## Calculated mean nearest-neighbour distance and density of crystals that contain antimony

For 16 crystals that contain antimony, the table gives the mean nearest-neighbour distance and density as SevenNet-0 calculations in SevenNet 0.13.0 yield them.

```
crystal      structure  mean nearest-neighbour distance (Å)  density (g/cm³)
KSbF6            Fm-3m                               2.0099             2.40
Ca4SbAsSe         P3m1                               2.9639             3.11
Al2SbP            Ima2                               2.4514             3.46
FeSbO2F2          C2/c                               1.9877             4.96
AlGa2In3Sb6       C222                               2.7550             5.16
Ga4InSb2As3         Cm                               2.5506             5.25
MgZn5Sb4         P-42m                               2.7513             5.26
Ga3InSb4          Amm2                               2.7220             5.32
NaSbO3            Pnma                               2.0713             5.42
BaMnSb2         I4/mmm                               3.0624             5.82
TaSbO5            Amm2                               1.9426             6.41
Ag6SbAsO8          P23                               2.0334             6.48
Na4Ta3SbO12        P-1                               2.0802             6.54
Ba2BiSbO6          R-3                               2.2126             7.17
NaAg4Sb2          R-3m                               2.8982             7.26
SrAg4Sb2          R-3m                               2.9121             7.57
```

TaSbO5 has the smallest mean nearest-neighbour distance of the set and BaMnSb2 the largest, with 1.9426 Å and 3.0624 Å. We find no clear connection between the density and the mean nearest-neighbour distance among these crystals. The density hardly separates Ga3InSb4 from NaSbO3, at 5.32 g/cm³ and 5.42 g/cm³, while the mean nearest-neighbour distance does, at 2.7220 Å and 2.0713 Å.